Crystals of space group Cm: minimum direct gaps

For 11 crystals of space group Cm, the table reports the minimum direct gaps. These are calculated values: VASP was used with SCAN throughout. The calculations use structures that had first been relaxed with PBEsol. Please keep in mind that the mean atomic mass follows from the formula alone and did not come out of the calculations.

| crystal | mean atomic mass (u) | minimum direct gap (eV) |
|---|---|---|
| Ta2NbPO10 | 46.13 | 2.782 |
| HfCdO3 | 67.78 | 2.729 |
| Al3InSn2O8 | 40.08 | 2.146 |
| Al2AsP | 39.96 | 2.046 |
| Zn2Al3InO8 | 32.47 | 2.694 |
| Ta2NbAsO10 | 49.27 | 2.760 |
| Ga3InO6 | 42.00 | 2.362 |
| ScAl7N8 | 21.62 | 4.616 |
| Ta2NbSbO10 | 52.61 | 2.666 |
| Al3InCd2O8 | 39.18 | 1.687 |
| HfTi3O8 | 37.51 | 3.462 |

There is no clear connection between the mean atomic mass and the minimum direct gap among these crystals.